## Table of density of states at the Fermi level and volume per atom across crystals that contain nickel

The following table gives calculated density of states at the Fermi level and volume per atom for 6 crystals that contain nickel. The calculations used PBEsol and were carried out in the unnamed code.

| crystal | structure | DOS at the Fermi level (states/eV per atom) | volume per atom (Å³) |
|---|---|---|---|
| Ni4N | Pm-3m | 1.512 | 9.913 |
| VNiCu | Imm2 | 0.680 | 11.359 |
| Mg2FeNi4RhC2 | I4/mmm | 0.598 | 11.027 |
| NiSi | rock salt | 0.594 | 12.836 |
| ZnGa2Ni | P-3m1 | 0.498 | 15.462 |
| NiPt2IrSi4 | Pm | 0.245 | 13.929 |

The table shows an inverse tendency between volume per atom and density of states at the Fermi level. A larger volume per atom mostly comes with a lower density of states at the Fermi level. When VNiCu and Mg2FeNi4RhC2 are compared, the tendency is reversed: VNiCu has the larger volume per atom, 11.359 Å³ against 11.027 Å³, yet its density of states at the Fermi level is higher, 0.680 states/eV per atom against 0.598 states/eV per atom.